Calculated mean nearest-neighbour distance and formation energy are tabulated for 12 crystals that contain aluminium. Calculations were done with AM05 in Quantum ESPRESSO 7.5.

```json
[
  {"crystal": "Al2CO", "structure": "I-42d", "mean nearest-neighbour distance (Å)": 1.93, "formation energy (eV/atom)": -1.15},
  {"crystal": "Y2ScAlO6", "structure": "P-6m2", "mean nearest-neighbour distance (Å)": 2.01, "formation energy (eV/atom)": -3.35},
  {"crystal": "AlGaIn2AsP3", "structure": "Amm2", "mean nearest-neighbour distance (Å)": 2.44, "formation energy (eV/atom)": -0.30},
  {"crystal": "Sc3AlN4", "structure": "Pmmm", "mean nearest-neighbour distance (Å)": 2.16, "formation energy (eV/atom)": -1.72},
  {"crystal": "Al2NiAg", "structure": "P-6m2", "mean nearest-neighbour distance (Å)": 2.52, "formation energy (eV/atom)": -0.27},
  {"crystal": "Al2Ni7Ge2", "structure": "P-6m2", "mean nearest-neighbour distance (Å)": 2.35, "formation energy (eV/atom)": -0.39},
  {"crystal": "NbAlO4", "structure": "P-4m2", "mean nearest-neighbour distance (Å)": 1.90, "formation energy (eV/atom)": -2.59},
  {"crystal": "TaAlO4", "structure": "I-4m2", "mean nearest-neighbour distance (Å)": 1.94, "formation energy (eV/atom)": -2.81},
  {"crystal": "NbAlRu2", "structure": "Heusler", "mean nearest-neighbour distance (Å)": 2.65, "formation energy (eV/atom)": -0.63},
  {"crystal": "Al3Ni", "structure": "R-3m", "mean nearest-neighbour distance (Å)": 2.54, "formation energy (eV/atom)": -0.22},
  {"crystal": "AlRu3", "structure": "Pm-3n", "mean nearest-neighbour distance (Å)": 2.46, "formation energy (eV/atom)": 0.09},
  {"crystal": "Al2CO", "structure": "R-3m", "mean nearest-neighbour distance (Å)": 1.96, "formation energy (eV/atom)": -1.20}
]
```

A higher formation energy mostly goes with a larger mean nearest-neighbour distance here. The trend is not followed by Al2CO (I-42d) and Y2ScAlO6. The formation energy of Al2CO (I-42d) is higher (-1.15 eV/atom, against -3.35 eV/atom for Y2ScAlO6), while the mean nearest-neighbour distance of Al2CO (I-42d), at 1.93 Å, is smaller than the 2.01 Å of Y2ScAlO6. NbAlRu2 has the largest mean nearest-neighbour distance in the table, at 2.65 Å. NbAlO4 has the smallest, at 1.90 Å.